Calculated band gap, electron affinity and ionisation energy of films with (100) faces

The band gap, electron affinity and ionisation energy of 9 films with (100) faces were calculated with HSE06, using the unnamed code, and are collected in the table. The geometries used here come from relaxations with PBEsol.

```
crystal,crystal structure,film,band gap (eV),electron affinity (eV),ionisation energy (eV)
Sr2ZnAsP(100),Cmc2_1,6.3 Å,0.8,3.070,3.829
ZnBeGeSnP4(100),I-4,13.5 Å,0.5,4.712,5.216
AlGa4As3P2(100),I-4m2,7.9 Å,1.7,3.880,5.621
CdCu2SiTe4(100),I-42m,15.2 Å,1.1,4.660,5.762
Na3LiAgBr2Cl3(100),Imm2,6.0 Å,3.0,2.959,5.909
Li2ScInO4(100),I-4m2,8.5 Å,4.0,2.116,6.087
Al3In2P5(100),Imm2,4.0 Å,2.7,3.572,6.310
LiGeBO4(100),I-4,11.3 Å,5.3,3.111,8.450
SiO2(100),P4_12_12,7.5 Å,7.6,1.768,9.347
```

The extremes of electron affinity are ZnBeGeSnP4(100) with 4.712 eV and SiO2(100) with 1.768 eV. Where the band gap is larger, the electron affinity is mostly smaller. AlGa4As3P2(100) and Sr2ZnAsP(100) go against this: AlGa4As3P2(100) has the larger band gap (1.7 eV against 0.8 eV), yet its electron affinity is larger (3.880 eV against 3.070 eV). Crystals that contain oxygen (3 of them) have an average electron affinity of 2.332 eV, and the others one of 3.809 eV.